## Elastic constant C13, minimum optical phonon frequency and elastic constant C12 of crystals that contain lithium

Each row gives elastic constant C13, minimum optical phonon frequency and elastic constant C12 for one of 13 crystals that contain lithium. The values come from PET-MAD-S 1.6+D3(BJ) calculations in UPET.

```
crystal     structure  C13 (GPa)  min. optical phonon at Γ (cm⁻¹)  C12 (GPa)
K5LiS3          P-62m        1.6                            -81.5      28.88
LiAsH6            R-3        5.8                            258.4      -1.01
Li3BiTe3          R3c       11.3                             24.5      16.07
LiAsCl6           R-3       11.7                             88.7      11.16
Li5Br2Cl3        R-3m       18.2                             50.6      19.37
LiSbS2          P-3m1       21.7                             69.1      31.02
LiBiNF            R3m       25.0                             63.9     100.19
LiBiBr4          R-3m       28.5                             13.1      20.00
Li2AgPSe4       I-42m       30.7                             38.6      36.08
LiAsBr4          R-3m       31.4                            -66.7      23.36
LiBiF4           R-3m       32.8                           -199.9      68.27
NaLiHfMoO6         R3       57.9                            127.4      51.79
Li2VBiO6           R3       70.7                            168.1      62.52
```

Crystals with a higher elastic constant C13 mostly have a higher elastic constant C12 as well. Compare LiAsCl6 with K5LiS3. The elastic constant C13 is 11.7 GPa for LiAsCl6 and 1.6 GPa for K5LiS3. The elastic constant C12 is 11.16 GPa for LiAsCl6 and 28.88 GPa for K5LiS3, so LiAsCl6 has the lower elastic constant C12 despite its higher elastic constant C13. LiBiNF and LiAsH6 mark the two ends of the elastic constant C12 range. The value is 100.19 GPa for LiBiNF and -1.01 GPa for LiAsH6. Splitting the table, the 3 crystals that contain arsenic average 11.17 GPa in elastic constant C12. The others average 43.42 GPa.

The table lists phonon frequencies. A negative entry marks an imaginary frequency. Such a frequency shows that the structure is not stable in this form. These calculations do not tell us whether each crystal can be made. Some of them exist only on paper.